The table lists 14 crystals that contain carbon with their mean nearest-neighbour distance and density, calculated with PBE in Quantum ESPRESSO. Unlike the other columns, the mean atomic mass is fixed by the formula. Densities from PBE are usually slightly too low, because the calculated volumes are slightly larger than measured.

```
crystal             mean atomic mass (u)  mean nearest-neighbour distance (Å)  density (g/cm³)
Al4GeC2 (R3m)                       29.2                                 2.14             3.32
Hf2Ti2NbC5 (R3m)                    60.6                                 2.23             8.85
W2MoSiC2 (Amm2)                     86.0                                 2.26            11.63
HfTa2Nb2C5 (Imm2)                   78.6                                 2.24            11.39
ScCrC2 (P6_3/mmc)                   30.2                                 1.87             4.87
Ti3Ta5C4 (P3m1)                     91.4                                 2.29            11.23
Ta4WC5 (R-3m)                       96.8                                 2.22            14.54
Ca3CO (Pm-3m)                       29.6                                 2.45             2.65
Si3C (R3m)                          24.1                                 2.03             2.70
Ti4AlC3 (P6_3/mmc)                  31.8                                 2.20             4.35
Ag2CO3 (C2/m)                       46.0                                 1.70             5.43
Nb2WCN2 (Immm)                      68.3                                 2.17            10.51
Nb2WCN2 (P-6m2)                     68.3                                 2.20            10.40
Hf4NbC5 (R-3m)                      86.7                                 2.30            11.70
```

Where the density is higher, the mean atomic mass is mostly higher too. Against the tendency, the mean atomic mass of W2MoSiC2 is lower than that of Ti3Ta5C4 (86.0 u against 91.4 u), although W2MoSiC2 has the higher density (11.63 g/cm³ against 11.23 g/cm³). Ti3Ta5C4 is less dense than W2MoSiC2 even though its atoms are heavier. The reason is the larger volume per atom of Ti3Ta5C4, 13.506 Å³, compared with 12.277 Å³ for W2MoSiC2. Density is mean atomic mass over volume per atom. Ta4WC5 has the highest density (14.54 g/cm³) and Ca3CO the lowest density (2.65 g/cm³).